# Calculated electron–phonon coupling constant and elastic constant C12 of crystals that contain zirconium

Calculations with PBEsol, carried out in the unnamed code, provided the electron–phonon coupling constant and elastic constant C12 of the 18 crystals that contain zirconium given in the table. Calculations of this kind do not show whether all of these crystals can be made, and some of them exist only on paper.

| crystal | structure | electron–phonon coupling λ | C12 (GPa) |
|---|---|---|---|
| ZrTi3N4 | Pm-3m | 0.773 | 114.8 |
| ZrNb3Al2C2 | P3m1 | 0.370 | 91.9 |
| Zr2AlN | P6_3/mmc | 0.336 | 83.2 |
| ZrTaSi2 | R-3m | 0.807 | 80.8 |
| ZrHf2TiN4 | I4/mmm | 0.850 | 116.6 |
| ZrHf2C2N | P-3m1 | 0.283 | 124.6 |
| ZrTa3Al2C2 | P3m1 | 0.299 | 106.4 |
| ZrAl2W3C2 | P3m1 | 0.362 | 98.2 |
| Zr3HfCN3 | Pm-3m | 0.549 | 108.8 |
| ZrRu | CsCl type | 0.171 | 120.1 |
| Zr2HfAlN4 | I-4m2 | 0.454 | 119.6 |
| ZrVB2 | P4/mmm | 0.332 | 171.4 |
| ZrAu2 | I4/mmm | 0.269 | 176.1 |
| Zr2TaC2N | P3m1 | 0.764 | 142.1 |
| Zr2HfTiN4 | P4/mmm | 0.823 | 106.7 |
| ZrNiGe2 | P4/nmm | 0.317 | 84.8 |
| K2ZrRuO6 | Fm-3m | 0.133 | 69.5 |
| Zr2W3N5 | P-6m2 | 0.449 | 192.3 |

Of the crystals listed, Zr2W3N5 has the highest elastic constant C12 (192.3 GPa) and K2ZrRuO6 the lowest elastic constant C12 (69.5 GPa). No clear relation between the elastic constant C12 and the electron–phonon coupling constant is apparent in this table.